# Results for crystals of three elements: maximum zone-centre phonon frequency without LO shift and volume per atom

Here we collect maximum zone-centre phonon frequency without LO shift and volume per atom of 9 crystals of three elements, each value calculated with PBEsol using VASP 6.6.1.

```json
[
  {"crystal": "CdHg4Te5 (Imm2)", "max. phonon at Γ, no LO shift (cm⁻¹)": 147.38, "volume per atom (Å³)": 34.540},
  {"crystal": "Ca3BiAs (Pm-3m)", "max. phonon at Γ, no LO shift (cm⁻¹)": 308.55, "volume per atom (Å³)": 32.492},
  {"crystal": "ScInS3 (P6_3/mmc)", "max. phonon at Γ, no LO shift (cm⁻¹)": 411.84, "volume per atom (Å³)": 22.695},
  {"crystal": "LaRuSi (P4/nmm)", "max. phonon at Γ, no LO shift (cm⁻¹)": 359.61, "volume per atom (Å³)": 20.769},
  {"crystal": "YAlRh3 (cubic perovskite)", "max. phonon at Γ, no LO shift (cm⁻¹)": 525.83, "volume per atom (Å³)": 17.648},
  {"crystal": "BSbP2 (P3m1)", "max. phonon at Γ, no LO shift (cm⁻¹)": 793.40, "volume per atom (Å³)": 17.256},
  {"crystal": "MgSb2O6 (P-42_1m)", "max. phonon at Γ, no LO shift (cm⁻¹)": 801.71, "volume per atom (Å³)": 11.662},
  {"crystal": "WSiO4 (Cmmm)", "max. phonon at Γ, no LO shift (cm⁻¹)": 887.35, "volume per atom (Å³)": 9.382},
  {"crystal": "AlCoO3 (R-3)", "max. phonon at Γ, no LO shift (cm⁻¹)": 721.77, "volume per atom (Å³)": 8.498}
]
```

The maximum zone-centre phonon frequency without LO shift spans from 147.38 cm⁻¹ for CdHg4Te5 to 887.35 cm⁻¹ for WSiO4. We see a general tendency for a larger volume per atom to go with a lower maximum zone-centre phonon frequency without LO shift. MgSb2O6 and AlCoO3 do not fit the tendency. With the larger volume per atom (11.662 Å³ against 8.498 Å³), MgSb2O6 still has the higher maximum zone-centre phonon frequency without LO shift (801.71 cm⁻¹ against 721.77 cm⁻¹). Averaged over the 3 crystals that contain oxygen, the maximum zone-centre phonon frequency without LO shift is 803.61 cm⁻¹, against 424.44 cm⁻¹ for the rest.